We calculated the outward shift of the neighbours, maximum shift of a host atom and maximum gap near the Fermi level of 7 point defects in crystals that contain iodine with PBEsol, using Quantum ESPRESSO 7.5. The results are shown in the table below.

\begin{tabular}{lrrrrr}
\hline
crystal & crystal structure & defect & mean outward shift of neighbours (Å) & max. shift of a host atom (Å) & max. gap near the Fermi level (eV) \\
\hline
Ca3PI3 & I4\_132 & P vacancy, cell of 27 atoms & 0.083 & 0.085 & 1.2 \\
NaI & rock salt & I vacancy, cell of 31 atoms & -0.023 & 0.023 & 3.0 \\
Ca2MgCdI2N2 & Cmm2 & Mg-on-Ca antisite, cell of 32 atoms & -0.147 & 0.147 & 0.7 \\
KI & rock salt & K vacancy, cell of 31 atoms & 0.066 & 0.066 & 3.9 \\
CuI & zinc blende & Cu vacancy, cell of 31 atoms & -0.066 & 0.066 & 1.4 \\
LaIO & P4/nmm & O vacancy, cell of 23 atoms & 0.067 & 0.068 & 2.4 \\
CsGeIBr2 & Amm2 & Br-on-I antisite, cell of 30 atoms & -0.086 & 0.136 & 0.5 \\
\hline
\end{tabular}

As a rule, crystals with a larger maximum shift of a host atom have a smaller maximum gap near the Fermi level, though the rule does not hold in every case. One exception is given by the Mg-on-Ca antisite in Ca2MgCdI2N2 and the Br-on-I antisite in CsGeIBr2, with values of maximum shift of a host atom of 0.147 Å and 0.136 Å and values of maximum gap near the Fermi level of 0.7 eV and 0.5 eV. Here the crystal with the larger maximum shift of a host atom, the Mg-on-Ca antisite in Ca2MgCdI2N2, has the larger maximum gap near the Fermi level.